Films with (001) faces: work function, surface energy and density of states near the Fermi level

For 12 films with (001) faces, we calculated the work function, surface energy and density of states near the Fermi level with PBEsol, using GPAW. The results are collected in the table that follows.

\begin{tabular}{lrrrrr}
\hline
crystal & crystal structure & film & work function (eV) & surface energy (J/m²) & DOS within 0.2 eV of the Fermi level (states/eV per atom) \\
\hline
RuO2(001) & Pa-3 & 4.8 Å & 5.2 & 1.69 & 0.586 \\
AlAs(001) & rock salt & 10.5 Å & 4.9 & 0.47 & 0.371 \\
Co(001) & fcc & 15.6 Å & 4.8 & 2.96 & 1.142 \\
Co2Si(001) & Pnma & 10.5 Å & 4.7 & 2.62 & 1.001 \\
RhTe2(001) & Pa-3 & 6.4 Å & 4.6 & 0.65 & 0.883 \\
CuAg(001) & P4/nmm & 21.5 Å & 4.6 & 1.16 & 0.293 \\
CoCu(001) & Pmmn & 15.0 Å & 4.5 & 2.09 & 0.909 \\
CoNi(001) & Pmmn & 8.5 Å & 4.3 & 3.50 & 1.315 \\
Ta3Si4Ge2(001) & C222 & 13.2 Å & 4.3 & 2.61 & 0.608 \\
Nb2VSi6(001) & C222 & 19.5 Å & 3.9 & 2.43 & 0.616 \\
NbC(001) & rock salt & 6.7 Å & 3.6 & 1.72 & 0.391 \\
Ti2NbN3(001) & Immm & 9.1 Å & 3.5 & 2.74 & 0.430 \\
\hline
\end{tabular}

As a rule of thumb, the surface energy follows the density of states near the Fermi level here. A crystal whose density of states near the Fermi level is higher mostly has a surface energy that is higher. One exception is RhTe2(001). Its density of states near the Fermi level of 0.883 states/eV per atom is higher than the 0.430 states/eV per atom of Ti2NbN3(001), but its surface energy, at 0.65 J/m², is lower than that of Ti2NbN3(001), at 2.74 J/m². On average, the surface energy is 2.79 J/m² for the 4 crystals that contain cobalt and 1.68 J/m² for the remaining ones.